All 9 crystals of three elements in the table were calculated in MACE 0.3.16 with MACE-MPA-0, and the mean nearest-neighbour distance and density given are the resulting values.

| crystal | structure | mean nearest-neighbour distance (Å) | density (g/cm³) |
|---|---|---|---|
| CaZrO3 | cubic perovskite | 2.25 | 4.13 |
| Zn2TeSe | Cm | 2.55 | 5.24 |
| SiSn2Pb | Pmm2 | 2.70 | 6.01 |
| ScBiO3 | Pmm2 | 2.15 | 6.40 |
| CoNiSi2 | P4/mmm | 2.40 | 6.70 |
| Nb4CN3 | Imm2 | 2.23 | 7.97 |
| MnPd2As | Heusler | 2.73 | 9.13 |
| GdRh3B | Pm-3m | 2.29 | 10.53 |
| HfTaC2 | Cm | 2.25 | 13.52 |

MnPd2As has the largest mean nearest-neighbour distance in the table, at 2.73 Å, while ScBiO3 has the smallest mean nearest-neighbour distance, at 2.15 Å. The table shows no clear relationship between the density and the mean nearest-neighbour distance.